# Table of lattice parameter a and formation energy for crystals of space group R-3m

The table lists the lattice parameter a and formation energy of 6 crystals of space group R-3m, calculated with vdW-DF2 in SIESTA. The mean atomic mass follows from the formula of each crystal and therefore does not depend on the calculations.

```
crystal  mean atomic mass (u)  a (Å)  formation energy (eV/atom)
TaCu                   122.25   2.85                       0.233
HfTaC2                  95.87   3.28                      −0.871
ZrTaC2                  74.05   3.30                      −0.844
TiTaC2                  63.21   3.18                      −0.829
NiO2                    30.23   2.90                      −0.924
MgCN2                   16.08   3.33                      −0.918
```

TaCu has the highest formation energy in the table (0.233 eV/atom). The lowest formation energy is found for NiO2 (−0.924 eV/atom). As a rule, a higher mean atomic mass goes with a higher formation energy, though not in every case.

HfTaC2 and TiTaC2 run against this tendency. Although the mean atomic mass of HfTaC2 is higher, 95.87 u as against 63.21 u, its formation energy (−0.871 eV/atom) is lower than that of TiTaC2 (−0.829 eV/atom). In the series TiTaC2 −0.829 eV/atom, ZrTaC2 −0.844 eV/atom, HfTaC2 −0.871 eV/atom, one element is replaced at each step by the next element down its group, and the formation energy decreases every time.